Listed below are 19 crystals that contain magnesium together with their density, shear modulus and volume per atom. These values were obtained from MACE-MPA-0 calculations in MACE.

```
crystal,density (g/cm³),shear modulus (GPa),volume per atom (Å³)
MgGeSbAs (P1),4.234,9.2,28.79
Na4Mg2Se3S (Fmm2),2.419,11.8,28.11
LuMg2 (P6_3/mmc),4.879,11.9,25.36
MgCd3HgTe5 (Imm2),5.465,12.4,36.47
MgAgAsS3 (Cc),3.641,13.7,23.05
RbMg4As2P (P4/mmm),2.960,14.4,25.49
MgSe (wurtzite),3.162,17.8,27.12
CaMg4Sc (P-6m2),1.950,19.7,25.86
Mg2InCuS4 (I-42m),3.268,22.1,22.56
MgZnO2 (Cmmm),3.942,29.0,12.81
Mg2ZnCd2O5 (Cm),4.983,32.0,13.96
Mg3Zn2HgO6 (C2),5.285,35.8,13.10
MgZnSiO4 (I2_12_12_1),3.655,42.4,11.80
La2MgZrO6 (P2_1/c),5.961,67.1,13.63
MgGeN2 (P3m1),4.150,67.7,12.50
Sr2MgOsO6 (Fm-3m),6.354,69.3,12.70
Ca2Li2Mg2O5 (P-3m1),3.064,75.8,10.97
MgZnAl2Ga2O8 (Imm2),4.753,83.3,10.26
Mg2SiO4 (spinel),3.418,109.1,9.76
```

Of the crystals in the table, Mg2SiO4 has the highest shear modulus, at 109.1 GPa, and MgGeSbAs has the lowest, at 9.2 GPa. In general, crystals with a larger volume per atom have a lower shear modulus, although the relation is not strict. The tendency is not followed by MgSe and LuMg2. Here MgSe has the larger volume per atom, 27.12 Å³ compared with 25.36 Å³, while its shear modulus of 17.8 GPa is higher than the value of 11.9 GPa for LuMg2.